Computed mean nearest-neighbour distance and density of crystals of space group P4/nmm

This page collects 17 crystals of space group P4/nmm together with their mean nearest-neighbour distance and density, which we calculated with PET-OMat-S using UPET 0.3.1.

| crystal | mean nearest-neighbour distance (Å) | density (g/cm³) |
|---|---|---|
| NaHgSb | 3.0933 | 6.653 |
| BaMg2Sb2 | 3.0694 | 4.633 |
| Sn2TeSe | 3.0195 | 6.066 |
| LaCu2Sn2 | 2.7572 | 7.689 |
| SrHCl | 2.7012 | 3.435 |
| LaMnSbO | 2.6441 | 6.000 |
| ZnNiAuPd | 2.6354 | 12.313 |
| KMnP | 2.6167 | 2.684 |
| SmClO | 2.5745 | 6.148 |
| SrMnP2 | 2.5719 | 4.457 |
| NiTc | 2.5464 | 10.310 |
| MnAlGe | 2.5398 | 5.757 |
| MnZnGe | 2.5283 | 7.196 |
| CeFeSi | 2.5269 | 6.860 |
| MnGaGe | 2.5209 | 7.207 |
| PdPtSi | 2.4821 | 11.598 |
| CaFeSbF | 2.4733 | 5.405 |

Knowing the density of a crystal here does not tell you much about its mean nearest-neighbour distance, since the two are not related in any obvious way. ZnNiAuPd shows the highest density in this set, 12.313 g/cm³, and KMnP the lowest, 2.684 g/cm³. Calculations of this kind do not tell us whether all of these crystals can actually be made, and some of them exist only on paper.